**Defect formation energy, outward shift of the neighbours and maximum gap near the Fermi level of point defects in crystals that contain boron**

The defect formation energy, outward shift of the neighbours and maximum gap near the Fermi level shown here were calculated for 13 point defects in crystals that contain boron with VASP at the PBEsol level.

```
crystal,crystal structure,defect,defect formation energy (eV),mean outward shift of neighbours (Å),max. gap near the Fermi level (eV)
B2O3,P3_121,"O vacancy (site 2 of 2), cell of 44 atoms",1.763,-0.29,5.06
GaBO3,R-3c,"O vacancy, cell of 39 atoms",5.997,-0.11,3.04
BaB2S4,Cc,"B-on-S antisite (site 1 of 4), cell of 28 atoms",3.732,-0.10,1.05
BAs,wurtzite,"B vacancy, cell of 35 atoms",2.129,-0.04,0.58
BP,zinc blende,"B vacancy, cell of 31 atoms",3.894,-0.01,0.48
B2PN,R3m,"B-on-N antisite, cell of 28 atoms",2.199,0.06,0.31
BN,Cmc2_1,"B-on-N antisite, −3% biaxial strain in the (10-10) plane, cell of 32 atoms",10.958,0.09,2.76
Ga2B3N5,Cm,"N vacancy (site 2 of 5), cell of 29 atoms",2.924,0.14,1.48
Al2InB5N8,I-4m2,"In-on-Al antisite, cell of 32 atoms",4.886,0.16,2.51
KBe2BO3F2,R32,"K vacancy, cell of 35 atoms",6.439,0.19,6.52
GaB2Sb2As,Imm2,"Ga-on-B antisite, cell of 30 atoms",-0.355,0.25,0.40
AlInB4N6,Cm,"B vacancy (site 2 of 4), cell of 35 atoms",5.379,0.27,0.98
Al2GaBP3N,Amm2,"Ga vacancy, cell of 31 atoms",3.032,0.28,0.79
```

The Ga vacancy in Al2GaBP3N and the O vacancy in B2O3 mark the two ends of the range in outward shift of the neighbours, with 0.28 Å and -0.29 Å. Outward shift of the neighbours and maximum gap near the Fermi level do not appear to be linked in any clear way here. The 3 crystals that contain aluminium have a mean outward shift of the neighbours of 0.24 Å, the others one of 0.02 Å.

Each defect is neutral. Its energy assumes that atoms are exchanged with the pure elements.